I ran PBEsol calculations in VASP on 7 crystals of space group P6mm that contain germanium to get their net spin moment per atom and formation energy. The table gives the results. The column with mean atomic mass is taken from the formula, not from any calculation.

| crystal | mean atomic mass (u) | net moment per atom (μB) | formation energy (eV/atom) |
|---|---|---|---|
| TiCo6Si3Ge3 | 54.12 | 0.022 | -0.510 |
| YV3Mn3Ge6 | 64.79 | 0.446 | -0.431 |
| VCo6Si3Ge3 | 54.36 | 0.058 | -0.417 |
| TiCo6SiGe5 | 60.98 | 0.023 | -0.406 |
| YNb3Mn3Ge6 | 74.48 | 0.452 | -0.368 |
| YHf3Mn3Ge6 | 94.23 | 0.424 | -0.318 |
| YTa3Mn3Ge6 | 94.80 | 0.463 | -0.316 |

The highest formation energy here belongs to YTa3Mn3Ge6, at -0.316 eV/atom. At the other end is TiCo6Si3Ge3, with -0.510 eV/atom. There is a tendency for the mean atomic mass to be higher in crystals whose formation energy is higher, but it does not hold for every pair.

Compare VCo6Si3Ge3 with YV3Mn3Ge6: the first has the higher formation energy (-0.417 eV/atom against -0.431 eV/atom) and still the lower mean atomic mass (54.36 u against 64.79 u). The series YV3Mn3Ge6 -0.431 eV/atom, YNb3Mn3Ge6 -0.368 eV/atom, YTa3Mn3Ge6 -0.316 eV/atom shows the formation energy rising with each heavier element of the group. Mean formation energy: -0.444 eV/atom over the 3 crystals that contain silicon, -0.358 eV/atom over the rest.